Using tblite 0.8.0 with GFN1-xTB, I obtained the elastic constant C13, maximum zone-centre phonon frequency without LO shift and elastic constant C11 of 12 crystals of four elements, listed in the table below.

| crystal | C13 (GPa) | max. phonon at Γ, no LO shift (cm⁻¹) | C11 (GPa) |
|---|---|---|---|
| TiSi4GeN8 (I-4) | 143.3 | 799 | 253 |
| ScIn6BN8 (P-42m) | 79.1 | 695 | 137 |
| TiVCN (P4/mmm) | 136.9 | 588 | 368 |
| TaW2MoS8 (P3m1) | 13.5 | 446 | 176 |
| Al3Ga2As4P (R3m) | 36.2 | 407 | 112 |
| ZrW3Se5S3 (P3m1) | 14.5 | 400 | 158 |
| Al3GaIn2P6 (P3m1) | 40.0 | 396 | 114 |
| Al4SbAsP2 (I-42m) | 55.7 | 394 | 97 |
| Al3Ga4As6P (I-4m2) | 46.7 | 392 | 108 |
| AlIn6As3P4 (R3m) | 42.8 | 372 | 90 |
| Ga2In3AsP4 (R3m) | 44.4 | 370 | 109 |
| AlGa4As3P2 (I-4m2) | 46.3 | 352 | 112 |

The maximum zone-centre phonon frequency without LO shift and the elastic constant C11 mostly rise together in this table: a higher maximum zone-centre phonon frequency without LO shift usually goes with a higher elastic constant C11. For Al4SbAsP2 and AlGa4As3P2, the trend is reversed: Al4SbAsP2 has the higher maximum zone-centre phonon frequency without LO shift of the two (394 cm⁻¹ and 352 cm⁻¹), but the elastic constant C11 of Al4SbAsP2 (97 GPa) is lower than that of AlGa4As3P2 (112 GPa).